**Table of mean nearest-neighbour distance and formation energy for crystals that contain bismuth**

Below are 14 crystals that contain bismuth. For each one, MACE calculations at the MACE-MPA-0 level give the mean nearest-neighbour distance and formation energy shown.

| crystal | structure | mean nearest-neighbour distance (Å) | formation energy (eV/atom) |
|---|---|---|---|
| Ba2ZnBiAs | Ima2 | 2.98 | -0.814 |
| Sr2ScBiO6 | R-3 | 2.20 | -2.583 |
| NaBiO2 | P4mm | 2.26 | -1.366 |
| NaLiFe2Bi2 | P4mm | 2.81 | 0.077 |
| LaCu2BiSe2O2 | P4mm | 2.44 | -1.386 |
| Bi4AsBrO4 | C2/m | 2.46 | -1.011 |
| RbBiS2 | R-3m | 3.00 | -0.786 |
| InAg3Bi2O6 | C2/m | 2.16 | -0.994 |
| LaAl2BiO6 | P-3m1 | 1.98 | -2.661 |
| Pb4Bi2O | I4/mmm | 2.81 | -0.255 |
| Bi5Sb3 | R3m | 3.03 | -0.006 |
| Co3Bi2S2 | C2/m | 2.32 | -0.242 |
| NaBiSO | I4_1md | 2.47 | -1.003 |
| Li4GaIn2Bi | R-3m | 2.88 | -0.299 |

The formation energy ranges from -2.661 eV/atom for LaAl2BiO6 up to 0.077 eV/atom for NaLiFe2Bi2. In general, a larger mean nearest-neighbour distance goes with a higher formation energy in this table. Ba2ZnBiAs does not fit this tendency: its mean nearest-neighbour distance is larger than that of Co3Bi2S2 (2.98 Å against 2.32 Å), yet its formation energy is lower, -0.814 eV/atom against -0.242 eV/atom. Compare LaCu2BiSe2O2 and InAg3Bi2O6 as well. Of the two, LaCu2BiSe2O2 shows the larger mean nearest-neighbour distance, 2.44 Å against 2.16 Å, and still its formation energy of -1.386 eV/atom is lower than the -0.994 eV/atom of InAg3Bi2O6. The 8 crystals that contain oxygen have a mean formation energy of -1.407 eV/atom. The others average -0.345 eV/atom.